**Calculated Young's modulus, maximum zone-centre phonon frequency without LO shift, bulk modulus and density of crystals that contain nitrogen**

The table below lists the Young's modulus, maximum zone-centre phonon frequency without LO shift, bulk modulus and density of 10 crystals that contain nitrogen, all calculated with PET-OMat-S in UPET.

```
crystal              Young's modulus (GPa)  max. phonon at Γ, no LO shift (cm⁻¹)  bulk modulus (GPa)  density (g/cm³)
Mn3Co3Ni2N2 (P-4m2)                 190.65                                631.46              109.10              7.8
YInN2 (Cmmm)                        212.14                                527.35              150.49              6.9
Hf4BS2N (P-3m1)                     257.66                                597.21              156.10             11.0
ZrCr2N3 (I4/mmm)                    241.30                                593.39              171.50              6.4
GaFe2N3 (Imm2)                      168.82                                609.30              180.21              6.0
AlGaBN3 (P3m1)                      226.94                               1142.42              212.78              4.4
ZrTiMoN3 (P3m1)                     257.00                                549.20              270.48              7.2
Ti3Ta2VN6 (Amm2)                    365.97                                693.72              290.18              9.0
Nb4WCN4 (R3m)                       261.23                                667.42              293.00              9.4
Ta2NbN3 (P-6m2)                     452.63                                552.20              317.23             12.5
```

The density ranges from 4.4 g/cm³ for AlGaBN3 up to 12.5 g/cm³ for Ta2NbN3. Broadly speaking, the crystals with a higher Young's modulus are also those with a higher density, though the link is a tendency rather than a rule.

One exception is ZrCr2N3 compared with Mn3Co3Ni2N2. Its Young's modulus of 241.30 GPa exceeds the 190.65 GPa of Mn3Co3Ni2N2, while its density of 6.4 g/cm³ is lower than the 7.8 g/cm³ of Mn3Co3Ni2N2. Compare Hf4BS2N and ZrTiMoN3. Their Young's modulus is almost equal (257.66 GPa and 257.00 GPa), while the density is 11.0 g/cm³ for the first and 7.2 g/cm³ for the second.